Longitudinal speed of sound and density for crystals with the half-Heusler structure

The table below gives the longitudinal speed of sound and density of 6 crystals with the half-Heusler structure, which I calculated with SevenNet-0+D3(BJ) in SevenNet 0.13.0.

```
crystal  longitudinal speed of sound (km/s)  density (g/cm³)
ZrPdGe                                  4.6            7.887
TiNiGe                                  5.6            6.719
TiNiSn                                  4.7            7.388
TiPdGe                                  4.6            7.388
HfPdGe                                  3.9           10.636
TiNiSi                                  6.4            5.336
```

Crystals with a higher density mostly have a lower longitudinal speed of sound. At the top end of longitudinal speed of sound is TiNiSi with 6.4 km/s. At the bottom end is HfPdGe with 3.9 km/s.